**Exercise: comparing minimum optical phonon frequency, density and volume per atom across crystals that contain bromine**

Using r2SCAN as implemented in VASP, the minimum optical phonon frequency, density and volume per atom were calculated for 10 crystals that contain bromine. The results are shown below.

```
crystal	structure	min. optical phonon at Γ (cm⁻¹)	density (g/cm³)	volume per atom (Å³)
RbGeBr3	cubic perovskite	-89.0	3.998	33.04
RbCaBr3	cubic perovskite	11.4	3.306	36.69
RbCdBr3	cubic perovskite	32.3	4.346	33.44
CaBr2	Pnnm	34.7	3.344	33.09
BeBr2	P3_121	35.0	3.640	25.67
K2BrCl	P4/mmm	55.9	2.384	33.70
KHfPBr2	P-6m2	57.4	4.390	30.89
CsBrO3	R3m	77.6	4.316	20.07
RbBrO3	R3m	78.7	3.962	17.89
Li2BrCl	P4/mmm	89.5	2.877	18.65
```

- On the whole, the minimum optical phonon frequency decreases as the volume per atom increases.
- Check K2BrCl and RbGeBr3 for yourself. K2BrCl has the larger volume per atom (33.70 Å³, against 33.04 Å³ for RbGeBr3), yet its minimum optical phonon frequency (55.9 cm⁻¹) is higher than that of RbGeBr3 (-89.0 cm⁻¹).
- Of the crystals in the table, 4 contain rubidium. Their mean minimum optical phonon frequency is 8.3 cm⁻¹, compared with 58.4 cm⁻¹ for all the others.
- The highest minimum optical phonon frequency in the table is that of Li2BrCl, at 89.5 cm⁻¹. At the other end stands RbGeBr3, with -89.0 cm⁻¹.

The table reports imaginary phonon frequencies as negative numbers. When such a negative frequency appears, we conclude that the structure, as set up here, is not stable.